### Results for crystals of space group Pm: densities of states near the Fermi level

This entry records densities of states near the Fermi level of 8 crystals of space group Pm. The values were calculated with LDA, using Quantum ESPRESSO. Before these calculations, the structures had been relaxed with PBEsol. The mean atomic mass was derived from the formula alone.

```
crystal,DOS within 0.2 eV of the Fermi level (states/eV per atom),mean atomic mass (u)
Ni2PdPtGe4,0.283,88.7
PtIr2RuSi4,0.258,99.1
Pd2PtIrSi4,0.227,89.1
CoNi2RuGe4,0.399,71.0
Ni2AuPtSi4,0.384,77.7
FeCo3B4,0.593,34.5
NiPd3Pt2Si3,0.212,94.7
TiPd2IrSi4,0.288,70.7
```

At the top of the range in density of states near the Fermi level stood FeCo3B4 with 0.593 states/eV per atom, and at the bottom NiPd3Pt2Si3 with 0.212 states/eV per atom. A tendency showed between mean atomic mass and density of states near the Fermi level: as one rose, the other mostly fell. The comparison of PtIr2RuSi4 with Pd2PtIrSi4 ran the other way. With 99.1 u against 89.1 u, PtIr2RuSi4 had the higher mean atomic mass, yet its density of states near the Fermi level of 0.258 states/eV per atom was higher than the 0.227 states/eV per atom of Pd2PtIrSi4. Averaged over the 4 crystals that contain palladium, the density of states near the Fermi level was 0.253 states/eV per atom. For the rest it was 0.408 states/eV per atom.